### Crystals that contain zinc: bulk modulus, density and Debye temperature

All values in this table were calculated with PET-OMat-S, using UPET. It covers the bulk modulus, density and Debye temperature of 9 crystals that contain zinc.

\begin{tabular}{lrrrr}
\hline
crystal & structure & bulk modulus (GPa) & density (g/cm³) & elastic Debye temperature (K) \\
\hline
YZnCu & Imm2 & 69.40 & 6.4 & 221 \\
ZnHg8Te6S3 & P31m & 38.20 & 7.1 & 146 \\
Zn2HgTe3 & P1 & 37.35 & 6.9 & 174 \\
Mg3ZnTe2SeS & Pm & 41.62 & 3.7 & 228 \\
CeYZn2Cu2P4 & Pm & 84.30 & 5.6 & 337 \\
DyLuZn17 & R3m & 78.95 & 7.9 & 310 \\
Zn2SiGeP4 & I-4 & 77.94 & 3.7 & 462 \\
MgZn5Te3Se3 & P3m1 & 45.03 & 4.9 & 224 \\
Zn3CdSeS3 & P3m1 & 60.77 & 4.5 & 289 \\
\hline
\end{tabular}

The upper end of the bulk modulus range was 84.30 GPa, for CeYZn2Cu2P4. The lower end was 37.35 GPa, for Zn2HgTe3. A higher bulk modulus mostly went together with a higher Debye temperature.

The trend did not hold for YZnCu compared with Mg3ZnTe2SeS. Although YZnCu had the higher bulk modulus (69.40 GPa versus 41.62 GPa), its Debye temperature (221 K) was lower than that of Mg3ZnTe2SeS (228 K). A mean bulk modulus of 40.55 GPa was found for the 4 crystals that contain tellurium, compared with 74.27 GPa for the remainder. A pair with almost equal bulk modulus but distinct Debye temperature was DyLuZn17 and Zn2SiGeP4: 78.95 GPa and 77.94 GPa, against 310 K and 462 K.

No conclusion was drawn on whether all listed crystals could be made, since calculations of this kind did not address that, and some were hypothetical.